Below are Fermi velocity and lattice parameter a of 6 crystals of the Cu3Au type that contain iridium. All values were calculated with PBE in GPAW.

| crystal | mean Fermi velocity (×10⁵ m/s) | a (Å) |
|---|---|---|
| Ir3Si | 2.819 | 3.83 |
| VIr3 | 4.527 | 3.83 |
| Ir3Mo | 4.499 | 3.88 |
| Ir3W | 4.569 | 3.89 |
| NbIr3 | 5.972 | 3.92 |
| HfIr3 | 4.809 | 3.96 |

Fermi velocity spans from 2.819 ×10⁵ m/s for Ir3Si to 5.972 ×10⁵ m/s for NbIr3. A larger lattice parameter a generally goes with a higher Fermi velocity here, though not in every case. Ir3Mo and VIr3 go against this: Ir3Mo has the larger lattice parameter a (3.88 Å against 3.83 Å) but the lower Fermi velocity (4.499 ×10⁵ m/s against 4.527 ×10⁵ m/s).